For 14 crystals that contain antimony, the table gives the density and volume per atom. The calculations used PBEsol as implemented in VASP 6.6.1. The mean atomic mass is not a calculated result. It follows from the formula.

| crystal | structure | mean atomic mass (u) | density (g/cm³) | volume per atom (Å³) |
|---|---|---|---|---|
| InSbH6 | Amm2 | 30.3 | 4.7 | 10.76 |
| CdSiSb2 | P-4m2 | 96.0 | 5.3 | 30.08 |
| Ga2SbP3 | P-3m1 | 59.0 | 5.4 | 18.07 |
| In2SbAs | R3m | 106.6 | 5.6 | 31.42 |
| Ge2Sb2Te5 | R-3m | 114.1 | 6.4 | 29.54 |
| GeSb4Te7 | P-3m1 | 121.1 | 6.6 | 30.53 |
| SbAs | R-3m | 98.3 | 6.8 | 23.91 |
| Tl2SbP3 | P-6m2 | 103.9 | 6.9 | 25.14 |
| InSb | rock salt | 118.3 | 7.1 | 27.52 |
| NbSb | Cm | 107.3 | 8.3 | 21.37 |
| NbHg2Sb3 | Cmmm | 143.2 | 9.1 | 26.00 |
| NbHg2Sb3 | P2_1 | 143.2 | 9.9 | 24.06 |
| Hf2PbSb4 | I4/mmm | 150.2 | 9.9 | 25.13 |
| TaSb2 | C2/m | 141.5 | 10.6 | 22.14 |

The mean atomic mass shows no clear trend with the volume per atom. The volume per atom is largest for In2SbAs and smallest for InSbH6.